Minimum optical phonon frequency and density of crystals that contain tellurium: calculated values

Calculations with PET-OMAD-S in UPET 0.3.1 provided the minimum optical phonon frequency and density of the 8 crystals that contain tellurium collected in the following table.

```
crystal      structure  min. optical phonon at Γ (cm⁻¹)  density (g/cm³)
YTe            WC type                           164.38            6.354
Sc2Sb2Te5Se         Cm                            47.90            5.889
BeCd3TeSe3        P3m1                            28.13            5.547
MgCd4Te3Se2       Imm2                            28.05            5.347
Cd8TeSe7          C2/m                            24.63            7.142
LiScTe4         P2_1/c                            23.04            5.569
Cd5Te4Se           R3m                            21.07            5.798
Ge2Bi2Te5           Cm                           -67.64            7.092
```

The values given here reveal no systematic dependence of the minimum optical phonon frequency on the density. Of all the entries, Cd8TeSe7 shows the highest density (7.142 g/cm³), while MgCd4Te3Se2 shows the lowest density (5.347 g/cm³).

By convention, imaginary phonon frequencies are listed in the table as negative numbers. Their presence means that the crystal is unstable in the form considered.